This entry collects calculated values of the Poisson's ratio, mean nearest-neighbour distance, longitudinal speed of sound and shear modulus for 11 elemental crystals. All calculations were carried out in UPET 0.3.1 at the PET-OMAD-S level.

```
crystal       Poisson's ratio  mean nearest-neighbour distance (Å)  longitudinal speed of sound (km/s)  shear modulus (GPa)
Os (hcp)                 0.24                                 2.67                               5.552                  238
Ge (diamond)             0.25                                 2.46                               4.698                   39
As (Pm-3m)               0.27                                 2.69                               4.716                   45
Ge (Ia-3)                0.29                                 2.45                               4.169                   30
Sb (Pm-3m)               0.29                                 3.06                               3.820                   31
Ag (hcp)                 0.34                                 2.85                               3.965                   41
Cu (R-3m)                0.34                                 2.52                               4.889                   53
Na (hcp)                 0.35                                 3.72                               3.341                    3
Mn (fcc)                 0.37                                 2.45                               6.601                   80
Pd (fcc)                 0.43                                 2.74                               4.526                   32
Pt (fcc)                 0.43                                 2.77                               3.827                   39
```

The highest shear modulus in the table belongs to Os (238 GPa), the lowest to Na (3 GPa). Crystals with a higher longitudinal speed of sound tend, on the whole, to have a higher shear modulus as well. Ge (Ia-3) and Pt illustrate that the relation is not strict: Ge (Ia-3) has the higher longitudinal speed of sound of the two (4.169 km/s against 3.827 km/s), yet the lower shear modulus (30 GPa against 39 GPa).